Computed layer spacing, minimum direct gap and energy above the bulk of sheets that contain selenium

The values below were calculated, not measured. They cover layer spacing, minimum direct gap and energy above the bulk for 12 sheets that contain selenium and were obtained with r2SCAN+rVV10 in the unnamed code.

| crystal | form | layer spacing (Å) | minimum direct gap (eV) | energy above the bulk (J/m²) |
|---|---|---|---|---|
| BiSbSe3 | 2 layers | 9.7385 | 0.650 | 0.31 |
| ZrTiSnSe6 | 2 layers | 6.2025 | 0.666 | 0.30 |
| Ge2SnSe3S3 | 3 layers | 6.0903 | 0.698 | 0.30 |
| SnSeS | 4 layers | 6.1064 | 1.064 | 0.29 |
| MoSeS | 5 layers | 6.3981 | 1.406 | 0.37 |
| MoSe2 | 2 layers | 6.5659 | 1.536 | 0.38 |
| In6Se5S | 2 layers | 8.3845 | 1.562 | 0.26 |
| GaIn3Se3S | 2 layers | 8.2718 | 1.621 | 0.25 |
| HfSe2 | 4 layers | 6.2141 | 1.745 | 0.32 |
| AgBiP2Se6 | 3 layers | 6.6788 | 1.842 | 0.28 |
| GaInSe2 | 3 layers | 4.9504 | 1.978 | 0.38 |
| Th2SeS5 | 2 layers | 9.2943 | 2.243 | 0.27 |

In minimum direct gap, the table spanned 0.650 eV (BiSbSe3) to 2.243 eV (Th2SeS5). In this set, energy above the bulk and minimum direct gap appeared unrelated.